This table contains mean nearest-neighbour distance and surface energy of 11 films with (110) faces, computed at the r2SCAN level with the unnamed code.

```
crystal,crystal structure,film,mean nearest-neighbour distance (Å),surface energy (J/m²)
In(110),bcc,7.9 Å,3.2376,0.3
Al2CoNi(110),P4/mmm,7.9 Å,2.4167,2.0
TiO2(110),rutile,16.2 Å,1.8909,0.8
ScPdSb(110),half-Heusler,11.1 Å,2.6753,1.3
Ta2Ni3(110),P4/nmm,6.6 Å,2.4907,2.4
LaTaO4(110),Cmc2_1,7.6 Å,1.9810,1.0
ZnCuAgPt(110),Pmm2,8.9 Å,2.6015,1.2
IrO2(110),I4_1/amd,4.1 Å,1.9172,2.1
LaSO(110),Cmce,10.7 Å,2.2203,1.0
HfTaNbC3(110),I4mm,9.0 Å,2.1627,1.6
ZrPtSn(110),half-Heusler,9.1 Å,2.6771,1.9
```

Within this set, the surface energy and the mean nearest-neighbour distance vary without a clear connection. The highest surface energy in the table is found for Ta2Ni3(110) (2.4 J/m²), the lowest for In(110) (0.3 J/m²).